The table lists mean nearest-neighbour distance, density and band gap for 12 crystals of space group Cm, calculated with r2SCAN in the unnamed code. Unlike the other columns, the mean atomic mass needs no calculation: the formula fixes it. Calculations like these leave open whether each crystal can be made. A few have never existed outside of paper.

```
crystal       mean atomic mass (u)  mean nearest-neighbour distance (Å)  density (g/cm³)  band gap (eV)
Si2Ge3Pb                     80.21                                2.443              5.5            0.0
Al3InAs3P                    56.44                                2.431              4.0            1.8
Al2InB3SbAs5                 58.13                                2.210              4.9            0.6
Si8GeSnC2                    36.67                                2.129              3.5            0.0
YGa2InN4                     49.90                                2.094              7.0            1.2
MgSn3O4                      55.55                                2.043              5.3            1.3
Ga6AsN5                      46.94                                1.992              6.0            0.0
TaNb3O10                     44.26                                1.924              5.3            2.2
NbGa2SbO8                    40.18                                1.893              5.4            3.3
HfMoO5                       50.63                                1.841              5.9            2.1
YAl3O6                       26.58                                1.828              4.0            4.7
SiC11                        13.35                                1.563              3.4            2.4
```

The mean nearest-neighbour distance of HfMoO5 is 1.841 Å, that of YAl3O6 is 1.828 Å, nearly the same. The band gap is 2.1 eV for HfMoO5 but 4.7 eV for YAl3O6. Where the mean nearest-neighbour distance is larger, the band gap is smaller in most cases. Al3InAs3P and Ga6AsN5 run against this: Al3InAs3P has the larger mean nearest-neighbour distance (2.431 Å against 1.992 Å), yet its band gap is larger, 1.8 eV against 0.0 eV. Mean band gap: 2.7 eV for the 5 crystals that contain oxygen, 0.9 eV for the rest.